# Table of volume per atom and density: crystals of space group Pa-3

For 17 crystals of space group Pa-3, the volume per atom and density given here were computed at the LDA level using CP2K. Unlike the other columns, the mean atomic mass is obtained from the formula rather than from the calculations.

```
crystal  volume per atom (Å³)  mean atomic mass (u)  density (g/cm³)
SiO2                     7.20                    20              4.6
MgS2                    18.33                    29              2.7
SiS2                    15.08                    31              3.4
NiS2                    13.62                    41              5.0
CuS2                    15.22                    43              4.6
MgSe2                   21.90                    61              4.6
SnS2                    20.36                    61              5.0
SiSe2                   18.91                    62              5.4
CuSe2                   18.20                    74              6.7
AlSb                    25.87                    74              4.8
ZrSe2                   23.11                    83              6.0
SnSe2                   27.65                    92              5.5
MgTe2                   28.66                    93              5.4
InAs                    25.06                    95              6.3
FeTe2                   19.79                   104              8.7
ZrTe2                   28.91                   115              6.6
HgSe2                   24.44                   120              8.1
```

A higher mean atomic mass usually goes with a larger volume per atom in this table. A case that does not fit is the comparison of FeTe2 (mean atomic mass 104 u, volume per atom 19.79 Å³) with AlSb (mean atomic mass 74 u, volume per atom 25.87 Å³), where the higher mean atomic mass is accompanied by a smaller volume per atom.

The volume per atom is largest for ZrTe2 and smallest for SiO2, with values of 28.91 Å³ and 7.20 Å³ respectively. In the sequence MgS2 18.33 Å³, MgSe2 21.90 Å³, MgTe2 28.66 Å³, where a single element descends its group, each step increases the volume per atom. For the 3 entries that contain silicon, the volume per atom averages 13.73 Å³. The corresponding mean for the other entries is 22.22 Å³.